Table of density and mean nearest-neighbour distance for crystals of space group I-42m

The following density and mean nearest-neighbour distance of 13 crystals of space group I-42m were calculated with UPET at the PET-OMat-S+D3(BJ) level. The formula alone fixes the mean atomic mass, so this column is not a computed result.

| crystal | density (g/cm³) | mean atomic mass (u) | mean nearest-neighbour distance (Å) |
|---|---|---|---|
| Al2CuAgTe4 | 5.383 | 92 | 2.599 |
| NiSi3P4 | 3.251 | 33 | 2.187 |
| Mg2SiSnN4 | 4.312 | 31 | 1.883 |
| Ge3SnS8 | 3.628 | 49 | 2.263 |
| CdAg2SnS4 | 4.944 | 72 | 2.468 |
| HfTi3O8 | 6.112 | 38 | 1.903 |
| CaZn3O4 | 4.710 | 38 | 2.021 |
| Cu2HgSiTe4 | 6.554 | 108 | 2.583 |
| Zr3GeO8 | 5.943 | 40 | 1.954 |
| YAlIn2N4 | 5.674 | 50 | 2.020 |
| Cu2ZnSnS4 | 4.673 | 55 | 2.305 |
| ZnCu2GeTe4 | 6.021 | 97 | 2.564 |
| Zn2GaAgSe4 | 5.476 | 78 | 2.457 |

The mean nearest-neighbour distances span 1.883 Å (Mg2SiSnN4) to 2.599 Å (Al2CuAgTe4). The mean nearest-neighbour distance tends to follow the mean atomic mass: a higher mean atomic mass usually comes with a larger mean nearest-neighbour distance. Compare Zr3GeO8 with NiSi3P4: the mean atomic mass is 40 u against 33 u, while the mean nearest-neighbour distance is 1.954 Å against 2.187 Å, so the mean nearest-neighbour distance of Zr3GeO8 is smaller despite its higher mean atomic mass. Not every crystal listed here has necessarily been made. Some are known only from calculations, which cannot show whether synthesis is possible.